Distance to the site's neighbours and change in volume per atom across point defects in crystals that contain silicon

Using PET-OMat-S as implemented in UPET, we obtain the distance to the site's neighbours and change in volume per atom of 14 point defects in crystals that contain silicon, shown in the table.

| crystal | crystal structure | defect | mean distance to neighbours (Å) | change in volume (%) |
|---|---|---|---|---|
| Zr2TiPtSi4 | Pm | 6.25% As, −2% biaxial strain in the (001) plane | 2.7990 | 1.19 |
| TaW2Si6 | C2/m | Hf-doped, cell of 45 atoms | 2.7172 | 0.57 |
| Pt2Si | I4/mmm | Ni-doped, cell of 24 atoms | 2.6688 | -1.20 |
| SiGe | zinc blende | Sb-doped, cell of 32 atoms | 2.6027 | 1.59 |
| Co4SiGe | Pmc2_1 | 12.5% Fe | 2.5618 | 0.61 |
| Cr3Si | Pm-3n | 12.5% Zn | 2.5566 | 0.63 |
| TiWSi2 | P-6m2 | Mn-doped, cell of 36 atoms | 2.4589 | -1.02 |
| SiSn | P3m1 | Co-doped, cell of 24 atoms | 2.3930 | -1.93 |
| Co3NiSi8 | Pmmm | Ge-doped, cell of 24 atoms | 2.3704 | 1.30 |
| Si2GeSn | P3m1 | B-doped, cell of 36 atoms | 2.2283 | -2.49 |
| SiGe3 | P6_3mc | B-doped, −1.6% biaxial strain in the (0001) plane, cell of 32 atoms | 2.1295 | -1.37 |
| Al2SiO5 | P-1 | Sn-doped, cell of 32 atoms | 2.0605 | 2.02 |
| ZnSiN2 | R3m | C-doped, cell of 28 atoms | 1.9198 | 0.00 |
| SiGeO4 | C2 | Al-doped, cell of 36 atoms | 1.7524 | 1.80 |

No consistent trend links the change in volume per atom to the distance to the site's neighbours among the crystals listed. The change in volume per atom ranges from -2.49 % for B-doped Si2GeSn to 2.02 % for Sn-doped Al2SiO5.